The net spin moment per atom and volume per atom reported here for 9 crystals with the Heusler structure are calculated values. They were obtained with Quantum ESPRESSO 7.5, using PBEsol.

```
crystal  net moment per atom (μB)  volume per atom (Å³)
Ti2FeCo                     0.216                  12.6
Co2NiSi                     0.512                  10.3
MnNi2Sn                     0.996                  13.2
MnNi2Si                     0.929                  11.1
AlFe2Mo                     0.194                  12.1
MnRh2Sn                     1.175                  14.9
NbAlCo2                     0.497                  12.8
GaFe2Co                     1.444                  11.4
MnNi2Ge                     0.959                  11.7
```

The net spin moment per atom does not follow the volume per atom in any clear way for these crystals. Descending the group in the series MnNi2Si 11.1 Å³, MnNi2Ge 11.7 Å³, MnNi2Sn 13.2 Å³ leads to a higher volume per atom at every step.